Here we look at 10 point defects in crystals that contain germanium. For each one, the distance to the site's neighbours and density of states near the Fermi level were calculated with optB88-vdW, using CP2K 2026.2.

```
crystal   crystal structure                                             defect  mean distance to neighbours (Å)  DOS within 0.4 eV of the Fermi level (states/eV per atom)
BaAg2Ge2             I4/mmm                                             10% Ga                             2.69                                                      0.396
GeSn                   P3m1                         Sb-doped, cell of 24 atoms                             2.81                                                      0.188
GeSn6C5                P3m1                                           16.7% Ga                             2.11                                                      0.105
BaMg2Ge2             I4/mmm                         Sn-doped, cell of 25 atoms                             2.92                                                      0.400
Si2GeSn                P3m1                         Sb-doped, cell of 32 atoms                             2.72                                                      0.127
BaPtGe                P2_13                                            12.5% K                             3.85                                                      0.373
Ge3Sn                P6_3mc                                           12.5% Al                             2.51                                                      0.129
Ge                 I4_1/amd  6.25% As, +0.5% biaxial strain in the (001) plane                             2.56                                                      0.162
SiGeSn2                Pmm2    25% As, +0.5% biaxial strain in the (001) plane                             2.66                                                      0.320
Si9GeC2                  Cm                         In-doped, cell of 24 atoms                             2.20                                                      0.178
```

The distance to the site's neighbours ranges from 2.11 Å for GeSn6C5 with 16.7% Ga up to 3.85 Å for BaPtGe with 12.5% K. Broadly speaking, where the distance to the site's neighbours is larger, the density of states near the Fermi level is higher as well. Compared with In-doped Si9GeC2, Sb-doped Si2GeSn has the larger distance to the site's neighbours (2.72 Å against 2.20 Å), yet its density of states near the Fermi level of 0.127 states/eV per atom is lower than the 0.178 states/eV per atom of In-doped Si9GeC2. Splitting the table in two is useful here: the 3 crystals that contain barium average 3.15 Å in distance to the site's neighbours, and the others average 2.51 Å. BaAg2Ge2 with 10% Ga and Sb-doped Si2GeSn have nearly the same distance to the site's neighbours (2.69 Å and 2.72 Å), but their density of states near the Fermi level differs clearly: 0.396 states/eV per atom against 0.127 states/eV per atom.